Table of net spin moment per atom, density and mean nearest-neighbour distance for crystals of two elements

This table collects calculated net spin moment per atom, density and mean nearest-neighbour distance for 6 crystals of two elements, obtained with AM05 in VASP 6.6.1.

```
crystal             net moment per atom (μB)  density (g/cm³)  mean nearest-neighbour distance (Å)
NiPd (WC type)                         0.539           10.795                                 2.59
FeNi3 (Fm-3m)                          1.090            9.037                                 2.40
LaCo5 (P6/mmm)                         1.117            8.757                                 2.49
TiCo3 (Cu3Au type)                     0.566            8.406                                 2.50
FeTe (rock salt)                       1.251            8.109                                 2.66
NiO (R-3m)                             0.000            7.123                                 2.06
```

Among these crystals, the density is highest for NiPd (10.795 g/cm³) and lowest for NiO (7.123 g/cm³). Sorting by the mean nearest-neighbour distance gives no clear order in the density.